# Crystals that contain antimony: minimum optical phonon frequency and density

This file covers 7 crystals that contain antimony. Their minimum optical phonon frequency and density are results of calculations with PBEsol in GPAW 26.7.0, not measured values.

| crystal | structure | min. optical phonon at Γ (cm⁻¹) | density (g/cm³) |
|---|---|---|---|
| Rb3Sb | P6_3/mmc | 30.2 | 3.31 |
| GaInSbP | Pmm2 | 50.5 | 5.21 |
| CaAlSbO | P6_3mc | 56.2 | 4.01 |
| Al3SbAs2 | Imm2 | 71.3 | 3.92 |
| ZnNiSb | half-Heusler | 146.5 | 8.16 |
| B4Sb2AsP | I-42m | 162.9 | 5.44 |
| NbFeSb | half-Heusler | 211.9 | 8.81 |

As a tendency, the density is higher for crystals whose minimum optical phonon frequency is higher. One case that departs from this is Al3SbAs2, whose minimum optical phonon frequency of 71.3 cm⁻¹ exceeds the 50.5 cm⁻¹ of GaInSbP, while its density of 3.92 g/cm³ is lower than the 5.21 g/cm³ of GaInSbP. The density ranges from 3.31 g/cm³ for Rb3Sb to 8.81 g/cm³ for NbFeSb.